## Computed densities of states near the Fermi level across crystals of space group Pm-3m

Collected here are the densities of states near the Fermi level of 6 crystals of space group Pm-3m, as obtained from TPSS calculations in VASP. Before these calculations, all structures were relaxed with PBE. As for the mean atomic mass, it follows from the formula rather than from the calculations.

```
crystal  DOS within 0.2 eV of the Fermi level (states/eV per atom)  mean atomic mass (u)
Hf3InN4                                                        0.3                 88.29
Hf3NbN4                                                        0.4                 85.55
ZrHf3N4                                                        0.3                 85.34
Hf3TiN4                                                        0.4                 79.92
Cr3GaN                                                         1.0                 47.94
Fe4C                                                           1.1                 47.08
```

In most cases, a crystal with a higher density of states near the Fermi level has a lower mean atomic mass. Against this trend, Hf3NbN4 has a higher density of states near the Fermi level than ZrHf3N4 (0.4 states/eV per atom and 0.3 states/eV per atom), but a mean atomic mass that is higher, 85.55 u as opposed to 85.34 u.